### Worked example: the Young's modulus and transverse speed of sound of crystals that contain gallium

Here we look at 19 crystals that contain gallium. Their Young's modulus and transverse speed of sound, as listed below, are results of calculations with r2SCAN, performed in the unnamed code.

```
crystal        structure  Young's modulus (GPa)  transverse speed of sound (km/s)
GaInO3               R32                    215                               3.4
GaInP2               R3m                    108                               3.1
Gd3GaO6               R3                    151                               2.7
Ga2AsP            Pmn2_1                    128                               3.3
Ga3InO6               R3                    235                               3.6
ZnGaAu      half-Heusler                     31                               1.0
AlGaInAs3         P6_3mc                     96                               2.8
Ga3AsP2             Imm2                    134                               3.5
Ga2InP3           P6_3mc                    116                               3.3
GaAg2BSe4            I-4                     41                               1.6
GaIn3P4             Amm2                     97                               2.9
Ga6Sb2AsP3            C2                    114                               3.1
Ga3AlN4               Pm                    297                               4.7
Lu3GaO6              R-3                    191                               2.8
AlGaAu      half-Heusler                     84                               1.9
GaIn3P4               Pm                     97                               2.9
Ga3As2P            I-4m2                    125                               3.2
AlGaAu              R-3m                     90                               1.9
GaInAg2S4            I-4                     48                               1.9
```

The table suggests a connection between transverse speed of sound and Young's modulus. Crystals with a higher transverse speed of sound usually show a higher Young's modulus as well. The tendency does not hold for every pair. Compare GaInP2 and Gd3GaO6: GaInP2 has the higher transverse speed of sound (3.1 km/s against 2.7 km/s), while its Young's modulus is lower (108 GPa against 151 GPa). Of the crystals in the table, 3 contain gold. Their mean transverse speed of sound is 1.6 km/s, whereas the remaining crystals have a mean of 3.0 km/s.